Results for crystals that contain selenium: transverse speed of sound, volume per atom and Young's modulus

Using MACE-MPA-0 in MACE, we obtain the transverse speed of sound, volume per atom and Young's modulus of 16 crystals that contain selenium. The table below lists the results.

\begin{tabular}{lrrrr}
\hline
crystal & structure & transverse speed of sound (km/s) & volume per atom (Å³) & Young's modulus (GPa) \\
\hline
Mg3SeO6 & R-3 & 4.402 & 10.63 & 189.53 \\
Cd2SeSO8 & C2/m & 2.268 & 14.61 & 59.07 \\
Hf2SeN & Pmm2 & 2.335 & 15.85 & 170.04 \\
CaZrSeO2 & P4/mmm & 3.386 & 19.10 & 124.46 \\
PdPt3Se8 & R-3 & 1.785 & 20.02 & 78.76 \\
Zr5Se3S & Cm & 2.532 & 21.95 & 101.14 \\
MgCr2Se4 & spinel & 2.034 & 22.38 & 53.13 \\
MgCdSe2 & P-3m1 & 1.881 & 22.50 & 52.31 \\
HfSn3Se4S4 & R3m & 1.969 & 25.92 & 50.06 \\
Al2GaInSe6 & Cm & 1.715 & 26.57 & 32.49 \\
ZnHg3Se2S2 & P3m1 & 1.374 & 27.10 & 35.13 \\
Zn12Te10SeS & P1 & 2.000 & 28.40 & 55.22 \\
VTl3Se3S & R3m & 1.177 & 29.06 & 24.53 \\
Cs2Y2Hg2SeS5 & Amm2 & 1.718 & 30.68 & 36.60 \\
DyTlTeSe & R3m & 1.641 & 32.54 & 49.14 \\
LiY3Se2S3 & P-62m & 1.355 & 35.79 & 14.36 \\
\hline
\end{tabular}

The volume per atom and the Young's modulus largely run against each other: a larger volume per atom usually comes with a lower Young's modulus. An exception is Zn12Te10SeS: its volume per atom of 28.40 Å³ is larger than that of HfSn3Se4S4 (25.92 Å³), while its Young's modulus of 55.22 GPa is higher than that of HfSn3Se4S4 (50.06 GPa). The volume per atom is largest for LiY3Se2S3, at 35.79 Å³, and smallest for Mg3SeO6, at 10.63 Å³. Of the crystals in the table, 3 contain oxygen. Their mean volume per atom is 14.78 Å³, that of the others 26.06 Å³.